### Computed surface energy and mean nearest-neighbour distance in films that contain tellurium

For this exercise I calculated the surface energy and mean nearest-neighbour distance of 11 films that contain tellurium with PET-OMAD-S, running UPET, and collected the results in the table below.

| crystal | crystal structure | film | surface energy (J/m²) | mean nearest-neighbour distance (Å) |
|---|---|---|---|---|
| Zr5Te4(110) | I4/m | 22.8 Å | 0.59 | 2.913 |
| BeTe(110) | zinc blende | 13.9 Å | 0.51 | 2.400 |
| LiInTe2(110) | I-42d | 9.2 Å | 0.32 | 2.716 |
| Zn2TeS(11-20) | R3m | 6.1 Å | 0.31 | 2.355 |
| Cd5Te3Se2(100) | I-4m2 | 6.7 Å | 0.30 | 2.672 |
| LiScTe4(001) | P2_1/c | 13.9 Å | 0.30 | 2.801 |
| ZnTe(11-20) | wurtzite | 8.5 Å | 0.28 | 2.582 |
| MgZnHgTe3(100) | Imm2 | 4.5 Å | 0.23 | 2.662 |
| PbTe(001) | rock salt | 19.3 Å | 0.20 | 3.090 |
| HgZnTe2(11-20) | R3m | 4.4 Å | 0.18 | 2.618 |
| Hg5Te4S(100) | Imm2 | 6.8 Å | 0.17 | 2.671 |

The mean nearest-neighbour distance ranges from 2.355 Å for Zn2TeS(11-20) up to 3.090 Å for PbTe(001). In this table, surface energy and mean nearest-neighbour distance are not related in any clear way.